Here we compare volume per atom and density of states near the Fermi level for 12 crystals of three elements. The values come from calculations with WC, run in SIESTA 5.4.2. Unlike the other values, the mean atomic mass is not computed. It is read off the formula.

| crystal | structure | volume per atom (Å³) | DOS within 0.2 eV of the Fermi level (states/eV per atom) | mean atomic mass (u) |
|---|---|---|---|---|
| ZrNbB4 | P6/mmm | 9.62 | 0.229 | 38 |
| TaNbN2 | P-6m2 | 10.75 | 0.076 | 75 |
| Ti2CuMo | P4/mmm | 14.82 | 0.977 | 64 |
| HfIn3N4 | Pm-3m | 12.96 | 0.259 | 72 |
| NiCuSn2 | Pnnm | 17.47 | 0.417 | 90 |
| Ni2SiGe | Pmm2 | 12.18 | 0.310 | 55 |
| Mn3Zn4Cu | Cmmm | 12.62 | 0.673 | 61 |
| TaMo2N3 | P-62m | 10.26 | 0.534 | 69 |
| BaRh2As2 | I4/mmm | 20.96 | 0.682 | 99 |
| HgAsSe2 | R-3m | 22.90 | 0.451 | 108 |
| ZnGeH6 | R-3 | 10.46 | 0.125 | 18 |
| Mg2PdPt | Heusler | 15.64 | 0.357 | 88 |

Look at mean atomic mass and volume per atom side by side. A higher mean atomic mass usually comes with a larger volume per atom. Take TaNbN2 and Ti2CuMo. TaNbN2 has the higher mean atomic mass, 75 u against 64 u. But its volume per atom is smaller, 10.75 Å³ against 14.82 Å³.